**Calculated densities for crystals of space group R-3m**

This table gathers calculated densities for 11 crystals of space group R-3m. The calculations were done in Quantum ESPRESSO 7.5 with PBE. The column with the mean atomic mass needs no calculation, since the formula fixes it.

```
crystal    density (g/cm³)  mean atomic mass (u)
MgAl                   2.2                 25.64
Al4Ni                  3.7                 33.32
LiSbF4                 4.1                 34.12
Zr3Si3N8               5.0                 33.57
GaAlN2                 5.7                 31.18
Ga3NO3                 6.0                 38.74
Ba2HgB2O6              6.1                 53.90
TiMo2B6                6.5                 33.85
SnPbSe2                7.0                120.96
IrRuSi4                7.3                 67.61
Pb7Se3S4               7.6                129.68
```

As a rule of thumb for this table, the density is higher in crystals whose mean atomic mass is higher. The tendency does not hold everywhere. Compare LiSbF4 and GaAlN2: the mean atomic mass is 34.12 u for LiSbF4 and 31.18 u for GaAlN2, while the density is 4.1 g/cm³ for LiSbF4 and 5.7 g/cm³ for GaAlN2, so the density of LiSbF4 is lower. It may seem odd that LiSbF4 is less dense than GaAlN2 while its atoms are heavier. The explanation is the volume per atom, which is 13.7 Å³ for LiSbF4 and 9.1 Å³ for GaAlN2. Because density is the mean atomic mass divided by this volume, the larger room per atom decides the comparison. Ga3NO3 and TiMo2B6 are another exception: Ga3NO3 has the higher mean atomic mass (38.74 u against 33.85 u), yet its density is lower, at 6.0 g/cm³ compared with 6.5 g/cm³. Because density equals the mean atomic mass over the volume per atom, a crystal with heavier atoms can still be the less dense one if those atoms take up enough room. This is what happens for Ga3NO3, with a volume per atom of 10.7 Å³ against 8.7 Å³ for TiMo2B6. LiSbF4 and TiMo2B6 have nearly the same mean atomic mass (34.12 u and 33.85 u) but clearly different densities: 4.1 g/cm³ and 6.5 g/cm³.